### Computed substitution energy and maximum gap near the Fermi level for germanium-doped crystals

We report the calculated substitution energy and maximum gap near the Fermi level of 7 germanium-doped crystals. All values come from PBE runs in VASP.

| crystal | crystal structure | defect | substitution energy (eV) | max. gap near the Fermi level (eV) |
|---|---|---|---|---|
| AgGaS2 | I-42d | Ge-doped, cell of 32 atoms | 1.7 | 0.46 |
| Al4SbAsP2 | R3m | Ge-doped, cell of 32 atoms | 0.2 | 0.53 |
| VGaC2 | R3m | Ge-doped, cell of 28 atoms | 1.9 | 0.65 |
| AlInS3 | R3c | Ge-doped, cell of 30 atoms | 1.2 | 0.67 |
| Al5As4P | R3m | Ge-doped, cell of 40 atoms | 2.1 | 1.17 |
| Al2AsP | P3m1 | Ge-doped, +1.2% biaxial strain in the (0001) plane, cell of 36 atoms | 2.2 | 1.60 |
| AlInO3 | R3c | Ge-doped, cell of 40 atoms | 5.0 | 2.00 |

The highest substitution energy belongs to Ge-doped AlInO3 (5.0 eV), the lowest to Ge-doped Al4SbAsP2 (0.2 eV). In most cases, the maximum gap near the Fermi level is larger where the substitution energy is higher. Compared with Ge-doped Al4SbAsP2, Ge-doped AgGaS2 has a higher substitution energy, 1.7 eV against 0.2 eV, and nevertheless a smaller maximum gap near the Fermi level, 0.46 eV against 0.53 eV. All defects are neutral, and their energies refer to atoms exchanged with the pure elements.